## Computed electron affinity, mean nearest-neighbour distance, surface energy and minimum direct gap across films that contain silicon

Below are the electron affinity, mean nearest-neighbour distance, surface energy and minimum direct gap for 16 films that contain silicon, calculated with r2SCAN as implemented in VASP 6.6.1.

```
crystal         crystal structure    film  electron affinity (eV)  mean nearest-neighbour distance (Å)  surface energy (J/m²)  minimum direct gap (eV)
Mg2Si(110)           antifluorite  11.2 Å                    3.48                               2.7025                  0.926                      0.7
ZnSiAsP(010)                   Cc   3.9 Å                    4.33                               2.2482                  0.691                      1.5
Cu2SiSeS2(010)               Imm2   5.5 Å                    4.04                               2.1730                  0.387                      0.9
CdSiSbN(11-20)               P3m1   9.8 Å                    3.92                               2.0298                  0.396                      1.0
Si4C(11-20)                   R3m   3.5 Å                    4.42                               2.0189                  0.713                      0.9
SiGe2C(11-20)                P3m1   3.5 Å                    4.40                               1.9704                  0.616                      0.2
GaSiO3(11-20)               P-31m   7.0 Å                    3.81                               1.7475                  1.279                      3.8
ZnSiN2(11-20)                P3m1   6.1 Å                    3.83                               1.7474                  1.222                      1.7
ZnSiO3(11-20)                 R3m   9.4 Å                    3.74                               1.7416                 -0.056                      3.6
SnSiO4(100)               P-42_1m   6.8 Å                    5.26                               1.7401                  1.150                      2.8
Ge2SiN4(010)               P2_1/m   4.5 Å                    5.37                               1.7260                  2.606                      0.9
Si2SnN4(010)               P2_1/m   6.1 Å                    5.09                               1.7164                  2.110                      1.0
MgSiO3(001)                  C2/c   7.4 Å                    2.35                               1.6877                  1.420                      4.0
Si2N2O(110)                Cmc2_1  18.9 Å                    2.60                               1.6550                  2.052                      4.5
SiO2(001)                  rutile   4.0 Å                    4.46                               1.6523                  3.263                      3.1
Al2Si2O7(001)                C2/c   8.8 Å                    1.53                               1.6328                  1.641                      5.5
```

As a rough rule in this table, the minimum direct gap is smaller for crystals whose mean nearest-neighbour distance is larger, although not every pair follows it. This does not hold for GaSiO3(11-20) and Si2SnN4(010): the mean nearest-neighbour distance of GaSiO3(11-20) is larger (1.7475 Å compared with 1.7164 Å), but its minimum direct gap is larger, 3.8 eV against 1.0 eV. The minimum direct gap is largest for Al2Si2O7(001), at 5.5 eV, and smallest for SiGe2C(11-20), at 0.2 eV. For the 7 crystals that contain oxygen, the mean minimum direct gap is 3.9 eV. The rest of the table averages 1.0 eV. For GaSiO3(11-20) and Ge2SiN4(010) the mean nearest-neighbour distance is practically the same (1.7475 Å and 1.7260 Å), whereas the minimum direct gap comes out at 3.8 eV and 0.9 eV respectively.